Below are 10 sheets that contain nitrogen. Their band gap, ionisation energy and electron affinity were calculated using HSE06 as implemented in VASP. Relaxation of the structures had been done with PBE ahead of these runs.

```
crystal  band gap (eV)  ionisation energy (eV)  electron affinity (eV)
B4P3N            2.185                    5.65                    3.47
TiBrN            1.552                    6.98                    5.43
AsN              2.885                    5.74                    2.85
ZrBrN            2.889                    7.16                    4.27
SbN              2.640                    5.46                    2.82
SnBrN            2.279                    7.05                    4.77
SbAsN2           2.742                    5.49                    2.75
GaN              3.442                    6.09                    2.65
B4PN3            3.802                    5.73                    1.93
HfBrN            3.194                    6.89                    3.70
```

Crystals with a higher ionisation energy tend to have a larger electron affinity as well. The tendency does not hold for GaN against B4P3N: the ionisation energy is higher for GaN (6.09 eV against 5.65 eV), whereas its electron affinity is smaller (2.65 eV against 3.47 eV). At the top end, TiBrN reaches an electron affinity of 5.43 eV, and at the bottom end B4PN3 has 1.93 eV.